### Table of mean nearest-neighbour distance, surface energy, minimum direct gap and electron affinity for films with (11-20) faces

For 10 films with (11-20) faces, the mean nearest-neighbour distance, surface energy, minimum direct gap and electron affinity were calculated with PBEsol, using VASP, and are collected in the table.

```json
[
  {"crystal": "NaBeAs(11-20)", "crystal structure": "P6_3/mmc", "film": "3.8 Å", "mean nearest-neighbour distance (Å)": 2.31, "surface energy (J/m²)": 0.8, "minimum direct gap (eV)": 1.78, "electron affinity (eV)": 2.67},
  {"crystal": "InAgTeS(11-20)", "crystal structure": "R3m", "film": "4.0 Å", "mean nearest-neighbour distance (Å)": 2.41, "surface energy (J/m²)": 0.2, "minimum direct gap (eV)": 2.61, "electron affinity (eV)": 3.35},
  {"crystal": "Al4InSb5(11-20)", "crystal structure": "R3m", "film": "4.4 Å", "mean nearest-neighbour distance (Å)": 2.64, "surface energy (J/m²)": 0.5, "minimum direct gap (eV)": 1.43, "electron affinity (eV)": 3.78},
  {"crystal": "In2AsP(11-20)", "crystal structure": "P3m1", "film": "6.3 Å", "mean nearest-neighbour distance (Å)": 2.55, "surface energy (J/m²)": 0.6, "minimum direct gap (eV)": 1.37, "electron affinity (eV)": 4.28},
  {"crystal": "ZnTe(11-20)", "crystal structure": "wurtzite", "film": "8.6 Å", "mean nearest-neighbour distance (Å)": 2.58, "surface energy (J/m²)": 0.3, "minimum direct gap (eV)": 2.12, "electron affinity (eV)": 3.24},
  {"crystal": "ScAlO3(11-20)", "crystal structure": "R3c", "film": "10.1 Å", "mean nearest-neighbour distance (Å)": 1.90, "surface energy (J/m²)": 1.6, "minimum direct gap (eV)": 3.87, "electron affinity (eV)": 2.80},
  {"crystal": "Ga3In2As5(11-20)", "crystal structure": "R3m", "film": "4.1 Å", "mean nearest-neighbour distance (Å)": 2.46, "surface energy (J/m²)": 0.5, "minimum direct gap (eV)": 1.69, "electron affinity (eV)": 3.70},
  {"crystal": "Mg2ZnS3(11-20)", "crystal structure": "P-3m1", "film": "7.3 Å", "mean nearest-neighbour distance (Å)": 2.37, "surface energy (J/m²)": 0.8, "minimum direct gap (eV)": 1.60, "electron affinity (eV)": 3.70},
  {"crystal": "Mg3ZnSe4(11-20)", "crystal structure": "R-3m", "film": "9.6 Å", "mean nearest-neighbour distance (Å)": 2.53, "surface energy (J/m²)": 0.7, "minimum direct gap (eV)": 0.72, "electron affinity (eV)": 4.17},
  {"crystal": "ZnHgSeS(11-20)", "crystal structure": "R3m", "film": "4.0 Å", "mean nearest-neighbour distance (Å)": 2.35, "surface energy (J/m²)": 0.2, "minimum direct gap (eV)": 1.82, "electron affinity (eV)": 3.94}
]
```

At the top of the range in minimum direct gap stands ScAlO3(11-20) with 3.87 eV. At the bottom stands Mg3ZnSe4(11-20) with 0.72 eV. Where the minimum direct gap is larger, the electron affinity is usually smaller. An exception is seen for InAgTeS(11-20) and NaBeAs(11-20): InAgTeS(11-20) has the larger minimum direct gap of the two (2.61 eV against 1.78 eV), yet its electron affinity is larger (3.35 eV against 2.67 eV). Against the tendency as well, an electron affinity of 3.94 eV is computed for ZnHgSeS(11-20), which is larger than the 3.70 eV of Mg2ZnS3(11-20), although the minimum direct gap of ZnHgSeS(11-20) (1.82 eV) is larger than that of Mg2ZnS3(11-20) (1.60 eV).